We report the Poisson's ratio, longitudinal speed of sound and lattice parameter a of 7 crystals of space group Cmmm that contain platinum, calculated at the SevenNet-l3i5 level with SevenNet 0.13.0. We list the mean atomic mass for reference. It follows from the formula.

```
crystal	Poisson's ratio	longitudinal speed of sound (km/s)	mean atomic mass (u)	a (Å)
Mn2Ni9Pt	0.3276	5.180	69	5.0541
LaNi2Pt3	0.3334	4.108	140	5.1548
AlCu2Pt	0.3657	4.459	87	5.1682
LaZn2Pt3	0.3788	3.863	142	5.2829
LaNiPt4	0.3477	3.984	163	5.5066
LaZnPt4	0.3817	3.692	164	5.5975
Mn3Zn4Pt	0.3577	3.788	78	7.2823
```

The longitudinal speed of sound and the Poisson's ratio broadly move in opposite directions: where the longitudinal speed of sound is higher, the Poisson's ratio is mostly lower. For AlCu2Pt and LaNiPt4 the pattern is reversed: AlCu2Pt leads in longitudinal speed of sound (4.459 km/s against 3.984 km/s), yet its Poisson's ratio is higher (0.3657 against 0.3477).